### Results for crystals of space group P4mm that contain fluorine: lattice parameter a and formation energy

This table collects 7 crystals of space group P4mm that contain fluorine. Their lattice parameter a and formation energy were calculated with VASP at the PBE+U level. Unlike the other columns, the mean atomic mass is worked out from the formula alone.

| crystal | mean atomic mass (u) | a (Å) | formation energy (eV/atom) |
|---|---|---|---|
| Ba3EuF8 | 59.66 | 4.031 | -4.12 |
| K2MnCuF6 | 31.07 | 4.189 | -2.71 |
| Na2NiCuF6 | 28.22 | 4.004 | -2.41 |
| BaEu3Cl4F4 | 67.58 | 4.235 | -3.57 |
| Na2MnCuF6 | 27.85 | 4.142 | -2.59 |
| SrEu3Br4F4 | 78.26 | 4.247 | -3.35 |
| K2NiCuF6 | 31.44 | 4.086 | -2.52 |

- The highest formation energy in this set belongs to Na2NiCuF6 (-2.41 eV/atom). The lowest belongs to Ba3EuF8 (-4.12 eV/atom).
- Looking at formation energy and mean atomic mass side by side, most crystals with a higher formation energy show a lower mean atomic mass.
- One exception is SrEu3Br4F4. Its formation energy is higher than that of Ba3EuF8 (-3.35 eV/atom against -4.12 eV/atom), yet its mean atomic mass is higher (78.26 u against 59.66 u).
- Averaged over the 3 crystals that contain europium, the formation energy is -3.68 eV/atom. For the remaining crystals it is -2.56 eV/atom.